### Table of product of resistivity and mean free path and Drude plasma energy for crystals of two elements

What follows is a table of product of resistivity and mean free path and Drude plasma energy for 9 crystals of two elements, computed with SIESTA at the LDA level. The geometries come from an earlier relaxation with PBEsol and were kept as they were for the present calculations. The mean atomic mass in the table is not a result of the calculations but follows directly from the chemical formula.

| crystal | mean atomic mass (u) | resistivity × mean free path (×10⁻¹⁶ Ω m²) | Drude plasma energy (eV) |
|---|---|---|---|
| RhIr (P4/mmm) | 147.56 | 3.6 | 9.95 |
| LiCu (P4/mmm) | 35.24 | 8.2 | 7.77 |
| ZrC (rock salt) | 51.62 | 30.3 | 3.23 |
| HfCl2 (fluorite) | 83.13 | 12.0 | 3.10 |
| PtRh (P4/mmm) | 149.00 | 3.2 | 9.19 |
| HfH2 (I4/mmm) | 60.17 | 18.8 | 4.03 |
| TiH2 (I4/mmm) | 16.63 | 14.9 | 3.16 |
| ZnTl3 (Imm2) | 169.63 | 11.6 | 6.88 |
| HfBr2 (fluorite) | 112.77 | 11.7 | 3.13 |

- Looking at the product of resistivity and mean free path and the Drude plasma energy side by side, one tends to fall as the other rises: a larger product of resistivity and mean free path mostly comes with a lower Drude plasma energy.
- Set against HfCl2, ZrC breaks the pattern: with 30.3 ×10⁻¹⁶ Ω m² its product of resistivity and mean free path is larger than the 12.0 ×10⁻¹⁶ Ω m² of HfCl2, but with 3.23 eV its Drude plasma energy is higher than the 3.10 eV of HfCl2.
- Of all entries, RhIr has the highest Drude plasma energy, at 9.95 eV, while HfCl2 has the lowest Drude plasma energy, at 3.10 eV.